## Crystals of space group I-4m2 and their volume per atom and density

Using SevenNet 0.13.0 at the SevenNet-0 level, we obtain the volume per atom and density for 14 crystals of space group I-4m2. The table below summarizes them. The calculations do not produce the mean atomic mass. We obtain it from the formula.

```
crystal     volume per atom (Å³)  density (g/cm³)  mean atomic mass (u)
ScTaO4                      13.5              5.9                    48
TiVO4                       11.6              3.9                    27
Y2TeSe2                     34.6              4.5                    93
Al2In3P5                    23.9              3.8                    55
HfSi4Ge5                    22.9              4.7                    65
AlGa2Sb2As                  22.5              6.0                    81
In3SbAs2                    31.8              5.4                   103
LiBeAgS2                    15.6              4.0                    38
HfSi2GeO8                   10.4              5.8                    36
Mg3Se2S                     25.7              2.8                    44
RbFeNiAs2                   21.0              5.5                    70
HfTiSiSnO8                  11.6              6.0                    42
ErAlP2O8                    10.7              4.9                    32
LaYP2O8                     13.2              4.4                    35
```

For the volume per atom, Y2TeSe2 marks the upper end of the table at 34.6 Å³, and HfSi2GeO8 marks the lower end at 10.4 Å³. On the whole, the mean atomic mass grows with the volume per atom, although the trend admits exceptions. Compare Mg3Se2S with RbFeNiAs2. The volume per atom of Mg3Se2S is larger (25.7 Å³ against 21.0 Å³), while its mean atomic mass is lower (44 u against 70 u). Likewise, TiVO4 reaches a larger volume per atom than HfSi2GeO8 (11.6 Å³ versus 10.4 Å³) and still has a lower mean atomic mass, with 27 u against 36 u. For the 6 crystals that contain oxygen, the volume per atom averages 11.8 Å³. The remaining crystals average 24.8 Å³.